## The surface energy and mean nearest-neighbour distance of films with (111) faces

Below you will find 14 films with (111) faces. Their surface energy and mean nearest-neighbour distance were calculated with EAM, and LAMMPS 22 Jul 2025 was the program used.

<table>
<tr><th>crystal</th><th>crystal structure</th><th>film</th><th>surface energy (J/m²)</th><th>mean nearest-neighbour distance (Å)</th></tr>
<tr><td>AuPt3(111)</td><td>Cu3Au type</td><td>11.6 Å</td><td>1.688</td><td>2.72</td></tr>
<tr><td>Co3W(111)</td><td>Cu3Au type</td><td>4.1 Å</td><td>1.794</td><td>2.46</td></tr>
<tr><td>NiAg3(111)</td><td>Cu3Au type</td><td>6.8 Å</td><td>1.014</td><td>2.74</td></tr>
<tr><td>Ag(111)</td><td>fcc</td><td>4.7 Å</td><td>0.614</td><td>2.84</td></tr>
<tr><td>Ta(111)</td><td>bcc</td><td>10.4 Å</td><td>2.528</td><td>2.74</td></tr>
<tr><td>Al3Ag(111)</td><td>Cu3Au type</td><td>11.6 Å</td><td>0.954</td><td>2.83</td></tr>
<tr><td>Ru(111)</td><td>fcc</td><td>15.4 Å</td><td>2.675</td><td>2.71</td></tr>
<tr><td>Pd(111)</td><td>fcc</td><td>20.1 Å</td><td>1.215</td><td>2.72</td></tr>
<tr><td>Co(111)</td><td>fcc</td><td>16.2 Å</td><td>2.333</td><td>2.49</td></tr>
<tr><td>Fe(111)</td><td>bcc</td><td>5.7 Å</td><td>1.998</td><td>2.44</td></tr>
<tr><td>PdPt3(111)</td><td>Cu3Au type</td><td>4.6 Å</td><td>2.027</td><td>2.64</td></tr>
<tr><td>Pt(111)</td><td>fcc</td><td>18.1 Å</td><td>1.442</td><td>2.73</td></tr>
<tr><td>Au3Pd(111)</td><td>Cu3Au type</td><td>9.3 Å</td><td>1.052</td><td>2.77</td></tr>
<tr><td>MgZr3(111)</td><td>Cu3Au type</td><td>10.2 Å</td><td>1.309</td><td>3.08</td></tr>
</table>

One trend stands out: when the surface energy is higher, the mean nearest-neighbour distance is in most cases smaller. Looking closely, Ta(111) and Co3W(111) do not fit the pattern. The surface energy is 2.528 J/m² for Ta(111) and 1.794 J/m² for Co3W(111), while the mean nearest-neighbour distance is 2.74 Å for Ta(111) and 2.46 Å for Co3W(111), so the mean nearest-neighbour distance of Ta(111) is larger. For a further exception, take Ru(111) and Fe(111). You would expect Ru(111), with the higher surface energy of 2.675 J/m² against 1.998 J/m², to follow the trend. Its mean nearest-neighbour distance, however, is larger: 2.71 Å for Ru(111) compared with 2.44 Å for Fe(111). Here is another way to group the data. Taking only the 3 crystals that contain silver, the mean surface energy is 0.861 J/m². All the others give 1.824 J/m². Among these crystals, Ru(111) has the highest surface energy (2.675 J/m²). The lowest value, 0.614 J/m², is found for Ag(111).